The formation energy, lattice parameter a and density of 9 crystals of space group I4/mcm that contain iron are collected here. Each value is the result of a calculation with PET-OMat-S in UPET.

| crystal | formation energy (eV/atom) | a (Å) | density (g/cm³) |
|---|---|---|---|
| CrFe4SiB2 | -0.326 | 5.564 | 6.91 |
| MnFe4SiB2 | -0.379 | 5.540 | 6.99 |
| Zr2Fe | -0.144 | 6.252 | 7.04 |
| Fe5SiB2 | -0.358 | 5.516 | 7.05 |
| Fe2B | -0.307 | 5.072 | 7.51 |
| Fe5SnB2 | -0.089 | 5.509 | 7.63 |
| FeGe2 | -0.061 | 4.945 | 7.65 |
| Fe5GeB2 | -0.238 | 5.554 | 7.66 |
| FeSb2 | 0.154 | 6.610 | 8.28 |

At one end of the lattice parameter a column stands FeSb2 with 6.610 Å. At the other end stands FeGe2 with 4.945 Å. No clear trend links the formation energies to the lattice parameters a in these data. Replacing one element by the next one down its group gives no steady change in the lattice parameter a: Fe5SiB2 5.516 Å, Fe5GeB2 5.554 Å, Fe5SnB2 5.509 Å.